For each of 8 crystals that contain iron, the table gives the volume per atom, net spin moment per atom and formation energy as calculated with PBE in VASP. With PBE, calculated volumes are generally slightly above the measured values, so the densities come out slightly low.

```json
[
  {"crystal": "Sr2FeP3", "structure": "P2_1/c", "volume per atom (Å³)": 22.45, "net moment per atom (μB)": 0.000, "formation energy (eV/atom)": -0.74},
  {"crystal": "Fe3NiSi", "structure": "P2_13", "volume per atom (Å³)": 11.35, "net moment per atom (μB)": 1.379, "formation energy (eV/atom)": -0.26},
  {"crystal": "La2AlFe3Si", "structure": "P2_1/c", "volume per atom (Å³)": 20.26, "net moment per atom (μB)": 0.736, "formation energy (eV/atom)": -0.21},
  {"crystal": "YV2Fe5Co5", "structure": "Imm2", "volume per atom (Å³)": 12.58, "net moment per atom (μB)": 1.028, "formation energy (eV/atom)": -0.09},
  {"crystal": "Fe4SbP", "structure": "P4mm", "volume per atom (Å³)": 13.50, "net moment per atom (μB)": 0.002, "formation energy (eV/atom)": -0.06},
  {"crystal": "MnFeCo2", "structure": "P4/mmm", "volume per atom (Å³)": 11.66, "net moment per atom (μB)": 2.244, "formation energy (eV/atom)": -0.06},
  {"crystal": "ScFeCo2", "structure": "R-3m", "volume per atom (Å³)": 13.49, "net moment per atom (μB)": 1.135, "formation energy (eV/atom)": -0.05},
  {"crystal": "La2CdFe2", "structure": "Pbam", "volume per atom (Å³)": 23.68, "net moment per atom (μB)": 0.636, "formation energy (eV/atom)": 0.00}
]
```

Of the crystals listed, La2CdFe2 has the highest formation energy (0.00 eV/atom) and Sr2FeP3 the lowest formation energy (-0.74 eV/atom). There is no evident connection here between formation energy and volume per atom.